Table of longitudinal speed of sound and elastic constant C33 for crystals of space group R-3m

The table lists the calculated longitudinal speed of sound and elastic constant C33 of 17 crystals of space group R-3m, obtained with PBEsol in VASP 6.6.1.

| crystal | longitudinal speed of sound (km/s) | C33 (GPa) |
|---|---|---|
| CsBiTe2 | 2.734 | 48.19 |
| TlBiSe2 | 2.975 | 54.87 |
| KScTe2 | 3.644 | 55.50 |
| NaInSe2 | 3.826 | 61.01 |
| TlBiS2 | 3.259 | 63.36 |
| Ba2CuBrO2 | 3.664 | 66.97 |
| AgHF2 | 3.365 | 71.82 |
| SrMgTe2 | 3.832 | 71.86 |
| NaInS2 | 4.789 | 75.39 |
| LiInS2 | 4.920 | 79.81 |
| Sn2SeS3 | 3.933 | 86.23 |
| LiInO2 | 5.298 | 143.50 |
| NaInO2 | 5.584 | 144.52 |
| Sc2AsS | 6.454 | 159.80 |
| LiRhO2 | 5.626 | 163.80 |
| AuPt | 3.832 | 310.90 |
| AlGaAu2O4 | 5.226 | 484.76 |

As a tendency, a higher elastic constant C33 is found together with a higher longitudinal speed of sound. One exception is LiInO2, whose longitudinal speed of sound (5.298 km/s) is higher than that of AuPt (3.832 km/s) while its elastic constant C33 (143.50 GPa) is lower than that of AuPt (310.90 GPa). Nearly equal longitudinal speed of sound does not imply similar elastic constant C33: NaInSe2 and AuPt have 3.826 km/s and 3.832 km/s, but 61.01 GPa and 310.90 GPa. Going down the group in NaInO2 5.584 km/s, NaInS2 4.789 km/s, NaInSe2 3.826 km/s, with only one element replaced, the longitudinal speed of sound decreases throughout.